Single layers: electron affinity and ionisation energy

This table collects calculated electron affinity and ionisation energy for 14 single layers, obtained with r2SCAN in VASP. The crystal structures had been relaxed with PBEsol before these calculations.

```
crystal	electron affinity (eV)	ionisation energy (eV)
ZrMo2O8	5.499	9.21
CaMg2Cl6	2.355	8.61
ZrSnO4	5.098	8.38
BiSbBr6	4.055	6.94
Na2ReBr6	4.913	6.82
BiSbI6	3.775	6.38
HfPtS4	5.167	6.26
CrCoS2Br2	5.534	6.22
KI	1.187	6.06
Bi4Te3S3	4.943	5.65
NbI2O	4.258	5.49
AlB3P4	3.708	5.38
BiSbTe3	4.197	5.26
SnAsSe3	4.478	5.25
```

The electron affinity ranges from 1.187 eV for KI to 5.534 eV for CrCoS2Br2. No clear connection between the ionisation energy and the electron affinity can be seen in this table.